## Computed formation energy and elastic constant C11 for a set of crystals that contain indium

The following table summarises calculated formation energy and elastic constant C11 for 13 crystals that contain indium, obtained with PBE in VASP.

```
crystal,structure,formation energy (eV/atom),C11 (GPa)
AlInO3,R32,-2.1986,331.2
Sc4InN5,I4/mmm,-1.4438,390.0
GaIn3S6,R3,-0.4986,116.9
Al2InAsP2,P3m1,-0.4245,124.8
Al2Ga3InP3N3,P31m,-0.4014,177.9
AlInP2,P3m1,-0.3965,122.5
Al2GaIn2As5,R3m,-0.3324,103.6
AlIn2SbAs2,I-4m2,-0.2323,88.5
In3SbP2,I-4m2,-0.1489,88.4
Al3Ga2InSb6,P31m,-0.1452,85.3
Al2GaInSb4,P-42m,-0.1442,69.9
AlGaIn2Sb4,P-4m2,-0.1286,74.8
InAu,P4/mmm,-0.1196,79.9
```

The two ends of the range in elastic constant C11 are marked by Sc4InN5, with 390.0 GPa, and by Al2GaInSb4, with 69.9 GPa. The elastic constant C11 and the formation energy broadly move in opposite directions. Where the elastic constant C11 is higher, the formation energy is usually lower. The trend does not hold for every pair. For Al2Ga3InP3N3 the elastic constant C11 is 177.9 GPa, higher than the 116.9 GPa of GaIn3S6, but the formation energy of Al2Ga3InP3N3 is -0.4014 eV/atom, which is higher than the -0.4986 eV/atom found for GaIn3S6. Taking the 5 crystals that contain antimony as one group, their mean elastic constant C11 comes to 81.4 GPa, against 180.8 GPa for all other crystals in the table.

Whether all of these crystals can be made is not something calculations of this kind can show, and some exist only on paper.